# Comparing maximum zone-centre phonon frequency without LO shift and bulk modulus across crystals that contain calcium

The table gives calculated maximum zone-centre phonon frequency without LO shift and bulk modulus for 8 crystals that contain calcium. The calculations were done in VASP at the PBEsol level. We did not need any calculation for the mean atomic mass, because it comes straight from the formula.

| crystal | structure | max. phonon at Γ, no LO shift (cm⁻¹) | bulk modulus (GPa) | mean atomic mass (u) |
|---|---|---|---|---|
| CaZnO2 | R3m | 536 | 99.5 | 34.4 |
| CaYb | Pmmn | 172 | 16.7 | 106.6 |
| Ca2FeH6 | Fm-3m | 1736 | 64.0 | 15.8 |
| BaCaLi2As2 | P-3m1 | 395 | 43.5 | 56.9 |
| SrCaH4 | Pmc2_1 | 1100 | 45.2 | 22.0 |
| Ca3AsI3 | Pm-3m | 187 | 33.1 | 82.3 |
| Ca3AsF3 | Pm-3m | 354 | 47.2 | 36.0 |
| CaPbTe2 | R-3m | 176 | 42.4 | 125.6 |

Looking at the maximum zone-centre phonon frequency without LO shift, the two ends are Ca2FeH6 (1736 cm⁻¹) and CaYb (172 cm⁻¹). Crystals with a higher mean atomic mass mostly have a lower maximum zone-centre phonon frequency without LO shift. One case that goes against this is BaCaLi2As2 compared with Ca3AsF3. With a mean atomic mass of 56.9 u against 36.0 u, BaCaLi2As2 has the higher mean atomic mass, but its maximum zone-centre phonon frequency without LO shift of 395 cm⁻¹ is higher than the 354 cm⁻¹ of Ca3AsF3.